## Ionisation energy and band gap calculated for films that contain arsenic

The table contains 7 films that contain arsenic together with their ionisation energy and band gap, which were calculated with MS2 in VASP 6.6.1. The crystal structures used here had been relaxed beforehand with r2SCAN.

| crystal | crystal structure | film | ionisation energy (eV) | band gap (eV) |
|---|---|---|---|---|
| Al4Sb2AsP(010) | Cm | 10.4 Å | 5.21 | 0.783 |
| AlIn2SbAs2(010) | Imm2 | 8.6 Å | 4.78 | 0.824 |
| Tl3AsSe2S(010) | Cm | 14.4 Å | 4.72 | 1.225 |
| Al4AsP3(010) | Cm | 9.8 Å | 5.88 | 1.333 |
| AlInAs2(11-20) | P3m1 | 4.1 Å | 5.68 | 2.062 |
| YAsO4(110) | I4_1/amd | 5.0 Å | 7.74 | 4.031 |
| CsAsF6(11-20) | R-3 | 11.1 Å | 9.47 | 6.216 |

CsAsF6(11-20) came out with the highest ionisation energy, 9.47 eV, and Tl3AsSe2S(010) with the lowest ionisation energy, 4.72 eV. I found that a larger band gap usually went together with a higher ionisation energy. An exception to this was Tl3AsSe2S(010): its band gap (1.225 eV) was larger than that of Al4Sb2AsP(010) (0.783 eV), but its ionisation energy (4.72 eV) was lower than that of Al4Sb2AsP(010) (5.21 eV).